**The volume per atom and isotopically pure lattice thermal conductivity at 300 K of crystals that contain phosphorus**

For 6 crystals that contain phosphorus, the volume per atom and isotopically pure lattice thermal conductivity at 300 K were calculated with PET-OMat-S, using UPET 0.3.1. The results are collected in the table that follows. The mean atomic mass in the table is not a result of the calculations. It follows directly from the chemical formula.

| crystal | structure | mean atomic mass (u) | volume per atom (Å³) | lattice thermal conductivity at 300 K, single isotopes (W/(m K)) |
|---|---|---|---|---|
| NaMgP | P4/nmm | 26.1 | 21.6 | 2 |
| LiZnP | half-Heusler | 34.4 | 15.8 | 8 |
| CdSiP2 | I-42d | 50.6 | 21.7 | 12 |
| Al2In3P5 | R3m | 55.3 | 24.1 | 27 |
| Al4SbP3 | P-43m | 40.3 | 23.0 | 30 |
| Ga2InP3 | I-4m2 | 57.9 | 22.6 | 46 |

- Among these crystals, Al2In3P5 has the largest volume per atom, at 24.1 Å³, and LiZnP the smallest, at 15.8 Å³.
- Read row by row, the table suggests that the isotopically pure lattice thermal conductivity at 300 K mostly follows the volume per atom upward.
- The tendency does not hold everywhere. For Al2In3P5, the volume per atom is 24.1 Å³, above the 22.6 Å³ of Ga2InP3, but the isotopically pure lattice thermal conductivity at 300 K of Al2In3P5, 27 W/(m K), is lower than that of Ga2InP3, 46 W/(m K).